Below are calculated density, elastic constant C13 and elastic constant C44 for 9 crystals that contain oxygen. The values come from MACE-MPA-0 calculations run in MACE.

| crystal | structure | density (g/cm³) | C13 (GPa) | C44 (GPa) |
|---|---|---|---|---|
| NaLiGeTeO6 | R3 | 4.336 | 5 | 11.54 |
| GaBiO4 | P3_121 | 5.755 | 11 | 1.94 |
| SrPbO2 | P-3m1 | 7.596 | 35 | 20.62 |
| CaHgSeO | P3m1 | 5.715 | 37 | 1.76 |
| GdYO2 | R3m | 6.004 | 50 | 26.01 |
| AlCuC2O6 | R-3 | 3.589 | 52 | 1.15 |
| La2CdMoO6 | R-3 | 6.743 | 59 | 6.92 |
| LiGaPb2O6 | P-31m | 7.886 | 69 | 44.90 |
| Th2SbIO2 | P4mm | 9.519 | 93 | 72.59 |

The density ranges from 3.589 g/cm³ for AlCuC2O6 to 9.519 g/cm³ for Th2SbIO2. Where the elastic constant C44 is higher, the density is usually higher too. NaLiGeTeO6 has a higher elastic constant C44 than GaBiO4, 11.54 GPa against 1.94 GPa, but a lower density, 4.336 g/cm³ against 5.755 g/cm³. This runs against the trend.